Gap between filled and empty levels and maximum atomic spin moment for point defects in crystals that contain sulfur

Calculated values of gap between filled and empty levels and maximum atomic spin moment for 9 point defects in crystals that contain sulfur follow. Method: LDA. Program: CP2K 2026.2. The structures used here are those relaxed with PBEsol.

```
crystal    crystal structure                             defect  gap between filled and empty levels (eV)  max. spin moment of an atom (μB)
MnS                     R-3m          O-doped, cell of 28 atoms                                     0.580                              4.37
Al2SeS                     –  As-doped, sheet, cell of 32 atoms                                     0.280                              0.52
Al4Te2SeS                  –  As-doped, sheet, cell of 32 atoms                                     0.128                              0.47
CsCSN                   Pnma          B-doped, cell of 32 atoms                                     0.083                              0.57
Cs2MnS2                 Ibam                            12.5% P                                     0.017                              4.56
ZnS                 wurtzite                           5.56% Sb                                     0.000                              0.59
Mn2SeS                  R-3m       Se vacancy, cell of 27 atoms                                     0.000                              4.31
Zn3CdSeS3                R3m         Sb-doped, cell of 32 atoms                                     0.000                              0.50
In4SnS8                  R3m          P-doped, cell of 26 atoms                                     0.000                              0.62
```

O-doped MnS and the Se vacancy in Mn2SeS have nearly the same maximum atomic spin moment (4.37 μB and 4.31 μB) but clearly different gap between filled and empty levels (0.580 eV and 0.000 eV). The maximum atomic spin moment and the gap between filled and empty levels show no clear relation in this table.